**Table of volume per atom and maximum atomic spin moment for crystals that contain nickel**

This table gathers calculated volume per atom and maximum atomic spin moment for 10 crystals that contain nickel. The calculations were done in the unnamed plane-wave code with PBEsol.

```
crystal       structure  volume per atom (Å³)  max. spin moment of an atom (μB)
Fe5Ni4Pt3            Pm                12.080                               2.8
NiP2O6              P-1                12.356                               1.6
CoNi6Pd            R-3m                11.093                               1.9
Co2NiCu              Cm                10.613                               1.7
LiNiP2O7             C2                 9.946                               0.8
Fe5Ni              Cmmm                10.833                               2.3
HoNiSb     half-Heusler                20.496                               3.7
FeNi2C               Cc                 9.592                               1.8
V2NiO6              P-1                10.487                               1.4
ErNiSb     half-Heusler                20.360                               2.7
```

The volume per atom and the maximum atomic spin moment mostly rise together here. The tendency does not hold everywhere. Compare NiP2O6 and Fe5Ni: the volume per atom is 12.356 Å³ for NiP2O6 and 10.833 Å³ for Fe5Ni, while the maximum atomic spin moment is 1.6 μB for NiP2O6 and 2.3 μB for Fe5Ni, so the maximum atomic spin moment of NiP2O6 is smaller.